Calculated effective hole mass, effective electron mass and band gap of crystals that contain selenium

For 6 crystals that contain selenium, the effective hole mass, effective electron mass and band gap were calculated with PBE+D3(BJ), using VASP. The results are given in the table below.

```
crystal        structure  hole mass (mₑ)  electron mass (mₑ)  band gap (eV)
MoSe2                R3m            0.89               0.556           0.74
BiSbTeSeS            R3m            0.27               0.160           0.73
Al2GaIn3Se4S2         Cm            0.31               0.155           1.00
Ga6Te2Se3S            Cm            0.24               0.138           0.64
Ga6In2Se5S3         P3m1            0.26               0.132           0.77
Ga4In4Se5S3           Pm            0.21               0.119           0.63
```

The band gap and the effective hole mass mostly move in the same direction. A crystal with a larger band gap usually also has a larger effective hole mass. One exception: Al2GaIn3Se4S2 has a larger band gap than MoSe2 (1.00 eV against 0.74 eV), while the effective hole mass of Al2GaIn3Se4S2 is smaller (0.31 mₑ against 0.89 mₑ). MoSe2 and BiSbTeSeS have nearly the same band gap (0.74 eV and 0.73 eV), yet their values of effective hole mass differ clearly: 0.89 mₑ and 0.27 mₑ.